Calculations with MACE-MPA-0 in MACE 0.3.16 give the bulk modulus, density and Young's modulus shown here. The set holds 15 crystals that contain antimony.

```
crystal      structure  bulk modulus (GPa)  density (g/cm³)  Young's modulus (GPa)
Li2NbSbO6          R-3              132.07              4.9                  223.2
B6SbAsP4          C222              157.96              4.1                  187.0
Nb5SbO6         I4/mmm              175.11              7.0                  155.1
Mn2Rh2SbAs3         Pm               65.98              8.4                  115.4
BiSbS2O2          Cmmm               71.40              6.0                   79.5
Ca3Cu3SbAsP        P-6               61.19              5.0                   72.1
GaAlSb2           P3m1               51.03              4.7                   66.0
Li9Sb2As          Cmcm               33.20              2.8                   64.0
In2SbP            R-3m               54.82              6.4                   58.0
AlGaInSb3        P-4m2               47.14              5.0                   57.8
Al2In2Sb3As       Amm2               47.40              4.8                   55.2
In6SbAs5          P31m               49.06              5.3                   53.9
BaCa2Sb2        Cmc2_1               31.29              4.2                   45.0
HgSiSbN           P3m1               63.70              6.9                   32.6
In5Au2Sb7          R3m               42.37              6.3                   24.2
```

As a rule, a higher bulk modulus goes with a higher Young's modulus. Some crystals may not follow it. Not every crystal fits. HgSiSbN has a higher bulk modulus than Li9Sb2As (63.70 GPa against 33.20 GPa), but a lower Young's modulus (32.6 GPa against 64.0 GPa). The 3 crystals that contain oxygen have a mean Young's modulus of 152.6 GPa. The others average 69.3 GPa.